**Calculated estimated Vickers hardness, Debye temperature and effective electron mass for crystals that contain arsenic**

For 10 crystals that contain arsenic, estimated Vickers hardness, Debye temperature and effective electron mass were calculated with PBEsol using VASP and are tabulated below.

```
crystal      structure  estimated Vickers hardness (GPa)  elastic Debye temperature (K)  electron mass (mₑ)
Al3In2As5         Imm2                                 5                            309               0.061
Al4GaSb2As3      I-4m2                                 5                            323               0.122
Al3SbAs2          Imm2                                 5                            340               0.323
Al2Ga2InAs5        R3m                                 6                            321               0.040
Ga2In3AsP4        Imm2                                 6                            321               0.052
Ga2InAs2P         Imm2                                 6                            319               0.032
Al4As3P           P3m1                                 6                            402               0.356
Al4AsP3           P3m1                                 6                            475               0.333
Al6As5N           P31m                                 6                            411               0.134
AlGa4AsP4          R3m                                 7                            421               0.373
```

The largest effective electron mass belongs to AlGa4AsP4, at 0.373 mₑ. The smallest effective electron mass belongs to Ga2InAs2P, at 0.032 mₑ. Debye temperature and effective electron mass tend to rise together. Compared with Al3In2As5, Al2Ga2InAs5 has the higher Debye temperature (321 K against 309 K), yet its effective electron mass of 0.040 mₑ is smaller than the 0.061 mₑ of Al3In2As5. Mean effective electron mass: 0.046 mₑ for the 4 crystals that contain indium, 0.274 mₑ for the rest.